**A table of distance to the site's neighbours and change in volume per atom for point defects in crystals that contain titanium**

Each of the 21 point defects in crystals that contain titanium in this table has its distance to the site's neighbours and change in volume per atom from a PBEsol calculation run in GPAW.

```
crystal	crystal structure	defect	mean distance to neighbours (Å)	change in volume (%)
Ti2SeS	Imm2	25% Te	2.623	3.275
Ti3Cu	Cu3Au type	W-doped, cell of 32 atoms	2.749	-0.316
Ti3V2Si3	P6_3/mcm	W-doped, cell of 32 atoms	2.560	0.757
Ti3NbSi4	Pmmm	16.7% Hf, +1% biaxial strain in the (001) plane	2.827	1.098
ScTiH4	R-3m	Zr-doped, cell of 24 atoms	2.032	3.390
Ti2NbAl3	P-3m1	Ge-doped, cell of 36 atoms	2.814	-0.220
Ti2SnPbO6	P4mm	16.7% F	1.989	-1.526
Ti3Nb3Al2C4	P-3m1	25% In	3.048	1.268
Sr2HfTiO6	I4/m	16.7% N	2.064	1.897
TiFe2Sn	Heusler	25% Al	2.515	-2.381
TiGe3O8	Cmmm	N-doped, cell of 24 atoms	1.941	0.825
ZrTiN2	P4/mmm	25% Hf	2.186	-0.293
Y2Ti2O7	Fd-3m	Se-doped, cell of 44 atoms	2.609	7.410
TiPdSi2	P2_1/m	25% Nb	2.647	0.375
HfTi3N4	P4/mmm	25% C	2.125	1.548
TiPd2MoSi4	P4/mmm	Au-doped, cell of 32 atoms	2.862	0.889
YTiSi	P4/nmm	25% V	2.712	-1.824
TiAlCoPt	Pmmm	25% Ni	2.646	-1.589
Ti3VSi8	C222	Ta-doped, cell of 24 atoms	2.682	0.490
TiSiO4	P321	4.17% N	1.791	0.389
Ti5Si3C	P6_3/mcm	Zr-doped, cell of 36 atoms	2.659	1.494
```

Knowing the change in volume per atom of a crystal here says little about its distance to the site's neighbours. The largest change in volume per atom in the table belongs to Se-doped Y2Ti2O7, at 7.410 %, and the smallest change in volume per atom to TiFe2Sn with 25% Al, at -2.381 %.